# Crystals that contain oxygen compared by densities of states near the Fermi level

For this comparison I took 14 crystals that contain oxygen and calculated their densities of states near the Fermi level with LDA, using SIESTA. I used crystal structures that had already been relaxed with PBE+D3(BJ). The mean atomic mass in the table follows from the formula alone, not from any calculation.

| crystal | DOS within 0.2 eV of the Fermi level (states/eV per atom) | mean atomic mass (u) |
|---|---|---|
| Mg2CuHgO4 (R3m) | 0.248 | 47.09 |
| NbWO4 (P-6m2) | 0.425 | 56.79 |
| MgCuO2 (Amm2) | 0.407 | 29.96 |
| CuSn3O4 (P4mm) | 0.221 | 60.46 |
| LiTi3O6 (P-3m1) | 0.561 | 24.65 |
| Sr2FeBr2O2 (I4/mmm) | 0.363 | 60.41 |
| CuSnO2 (P4mm) | 0.479 | 53.56 |
| Nb2PdS3O3 (Cm) | 0.129 | 48.49 |
| GaCuO2 (P4mm) | 0.333 | 41.32 |
| Sr2CoBr2O2 (I4/mmm) | 0.831 | 60.85 |
| VBrO (Pmmn) | 0.856 | 48.95 |
| KYTiTaO6 (P4mm) | 0.270 | 45.28 |
| AgPO2 (P4mm) | 0.129 | 42.71 |
| Sr2CuBr2O2 (I4/mmm) | 0.141 | 61.51 |

If I separate the 4 crystals that contain bromine from the others, their mean density of states near the Fermi level comes to 0.548 states/eV per atom, compared with 0.320 states/eV per atom. The density of states near the Fermi level tells me little about the mean atomic mass here. The two do not seem to be related in any clear way.